Table of defect formation energy, maximum shift of a host atom and outward shift of the neighbours for selenium vacancies

For 11 selenium vacancies, defect formation energy, maximum shift of a host atom and outward shift of the neighbours as calculated with PBE+D3(BJ) using VASP 6.6.1.

| crystal | crystal structure | defect | defect formation energy (eV) | max. shift of a host atom (Å) | mean outward shift of neighbours (Å) |
|---|---|---|---|---|---|
| Ga3InSe3S | P3m1 | Se vacancy (site 3 of 3), cell of 31 atoms | 2.933 | 0.19 | -0.18 |
| ZrSe2 | CdI2 type | Se vacancy, cell of 26 atoms | 1.034 | 0.31 | 0.31 |
| GaIn3Se4 | P3m1 | Se vacancy (site 1 of 4), cell of 31 atoms | 2.175 | 0.27 | -0.27 |
| In4Se3S | P3m1 | Se vacancy (site 3 of 3), cell of 31 atoms | 2.210 | 0.27 | -0.26 |
| GeSnSe3S | Pm | Se vacancy (site 2 of 6), cell of 23 atoms | 1.298 | 0.59 | 0.01 |
| ZrHf3Te2Se6 | Pm | Se vacancy (site 5 of 6), cell of 23 atoms | 3.865 | 0.08 | 0.07 |
| Sb2Te2Se | R3m | Se vacancy, cell of 34 atoms | 1.719 | 0.11 | -0.10 |
| PtSeS | P2_1/m | Se vacancy, cell of 23 atoms | 2.174 | 0.06 | -0.02 |
| ZrHf2Se6 | P-3m1 | Se vacancy (site 1 of 3), cell of 35 atoms | 3.865 | 0.05 | 0.05 |
| NbWSe2S2 | P3m1 | Se vacancy (next to 3 W), cell of 23 atoms | 3.383 | 0.07 | -0.06 |
| Ti2SeS3 | P3m1 | Se vacancy, cell of 23 atoms | 1.206 | 0.77 | 0.24 |

Mostly, a crystal with a higher defect formation energy has a smaller maximum shift of a host atom. For the Se vacancy in Ga3InSe3S the defect formation energy is higher than for the Se vacancy in PtSeS (2.933 eV, 2.174 eV), but the maximum shift of a host atom is larger (0.19 Å, 0.06 Å).